## Crystals that contain cobalt: density of states near the Fermi level and net spin moment per atom

The table below lists 12 crystals that contain cobalt with their density of states near the Fermi level and net spin moment per atom. All values were calculated with LDA in the unnamed code. Structure relaxation was done beforehand, using PBEsol.

<table>
<tr><th>crystal</th><th>structure</th><th>DOS within 0.2 eV of the Fermi level (states/eV per atom)</th><th>net moment per atom (μB)</th></tr>
<tr><td>MnCoNi6</td><td>R-3m</td><td>1.464</td><td>0.94</td></tr>
<tr><td>TaCo2</td><td>cubic Laves</td><td>1.461</td><td>0.14</td></tr>
<tr><td>Co3Rh2Ir</td><td>Cm</td><td>1.409</td><td>0.85</td></tr>
<tr><td>Fe3CoNi3</td><td>Imm2</td><td>1.172</td><td>1.52</td></tr>
<tr><td>Fe2Co3Ni3</td><td>P4mm</td><td>0.867</td><td>1.44</td></tr>
<tr><td>Fe3CoPd3</td><td>I4mm</td><td>0.858</td><td>1.54</td></tr>
<tr><td>Fe2Co3Cu3</td><td>P4mm</td><td>0.842</td><td>1.19</td></tr>
<tr><td>Fe2Co3Au3</td><td>P4mm</td><td>0.801</td><td>1.30</td></tr>
<tr><td>FeCoNiPt</td><td>Pmmm</td><td>0.790</td><td>1.36</td></tr>
<tr><td>Fe2Co3Ag3</td><td>P4mm</td><td>0.789</td><td>1.27</td></tr>
<tr><td>HfCoNiSi2</td><td>I-4m2</td><td>0.753</td><td>0.00</td></tr>
<tr><td>Al2CoIr</td><td>P4/mmm</td><td>0.370</td><td>0.00</td></tr>
</table>

In this table there is no clear relation between net spin moment per atom and density of states near the Fermi level.